# Worked example: elastic constant C33, longitudinal speed of sound and elastic constant C13 of crystals that contain copper

The values in the table are not measured but calculated: elastic constant C33, longitudinal speed of sound and elastic constant C13 for 20 crystals that contain copper, obtained with PET-OMat-S in UPET 0.3.1.

```
crystal      structure  C33 (GPa)  longitudinal speed of sound (km/s)  C13 (GPa)
K4CuP2            R-3m         39                               3.796          8
MgCu2GeTe4         I-4         61                               3.654         37
In4NiCu           I422         81                               3.291         60
CuPTe2            R-3m         83                               4.034         53
CoCuSe2           P3m1         91                               3.492         42
Cu3TeSe           P4mm        101                               3.748         51
InCuAuBi          P3m1        105                               2.957         53
CuGeTeSe        P4/mmm        112                               3.913         28
ZrAl2Cu         P4/nmm        133                               5.661         70
CuAg              P3m1        167                               3.951         76
Al3NiCuRh         P4mm        194                               6.108        125
Co2Ni3Cu3        P-4m2        240                               5.534        150
TiNb3Al2Cu6      P-3m1        247                               5.128         99
Al2Ni2Cu3          R3m        267                               5.379         88
NiCu6Pt          P-6m2        272                               4.599        104
AlNi2Cu2          R-3m        285                               5.440         99
Al4CuRh5        P4/mmm        292                               6.100        133
Co5Cu3           P-6m2        307                               5.418         91
Ni2CuPt           P3m1        307                               4.824        120
CuPtSeO            R3m        346                               4.088        102
```

- The highest elastic constant C33 in the table is that of CuPtSeO, at 346 GPa. At the other end stands K4CuP2, with 39 GPa.
- As a rule, the elastic constant C33 and the elastic constant C13 rise together here, although the rule need not hold for every pair.
- Not every pair follows this. Although Co5Cu3 has a higher elastic constant C33 than Co2Ni3Cu3 (307 GPa against 240 GPa), its elastic constant C13 is lower (91 GPa against 150 GPa).
- The 3 crystals that contain platinum have a mean elastic constant C33 of 308 GPa. The others have a mean of 165 GPa.

Calculations of this kind do not tell us whether all of these crystals can be made. Some of them exist only on paper.